**Table of maximum gap near the Fermi level and defect formation energy for point defects in crystals that contain tin**

The table below lists the maximum gap near the Fermi level and defect formation energy of 10 point defects in crystals that contain tin, calculated with r2SCAN in the unnamed plane-wave code.

```
crystal    crystal structure                                                                      defect  max. gap near the Fermi level (eV)  defect formation energy (eV)
Si5Ge4Sn                Imm2                                         Si-on-Sn antisite, cell of 50 atoms                                 0.4                         −0.40
Si2Ge3Sn               I-4m2  Sn-on-Si antisite, +1% biaxial strain in the (001) plane, cell of 54 atoms                                 0.4                          0.07
Si7Ge4Sn                  Cm                           Sn-on-Si antisite (site 1 of 7), cell of 24 atoms                                 0.4                          0.53
ZnSnAsP                   Cc                                                 P vacancy, cell of 31 atoms                                 0.3                          1.87
SnPb6Se6S                R3m                                  Pb vacancy (site 4 of 6), cell of 41 atoms                                 0.6                          1.88
SnPS3                     Pc                                  Sn vacancy (9-fold site), cell of 39 atoms                                 1.4                          2.40
Cd2SnS3                P-3m1                                           Ar interstitial, cell of 25 atoms                                 0.5                          3.72
ZnCdSn2O6                 R3                                   O vacancy (4-fold site), cell of 39 atoms                                 1.6                          3.86
Ba2TiSnO6               Amm2                                         Sn-on-Ti antisite, cell of 40 atoms                                 2.9                          4.77
Hf2GeSnO8               Immm                         O vacancy (next to 2 Hf and 1 Sn), cell of 35 atoms                                 2.2                          4.96
```

Of all entries, the Si-on-Sn antisite in Si5Ge4Sn has the lowest defect formation energy at −0.40 eV, and the O vacancy in Hf2GeSnO8 the highest at 4.96 eV. The maximum gap near the Fermi level and the defect formation energy tend to rise together: a larger maximum gap near the Fermi level usually comes with a higher defect formation energy. The Si-on-Sn antisite in Si5Ge4Sn goes against this trend. Its maximum gap near the Fermi level is larger than that of the P vacancy in ZnSnAsP, 0.4 eV against 0.3 eV. Yet its defect formation energy is lower, −0.40 eV against 1.87 eV. Averaged over the 3 crystals that contain silicon, the defect formation energy is 0.07 eV, compared with 3.35 eV for the rest.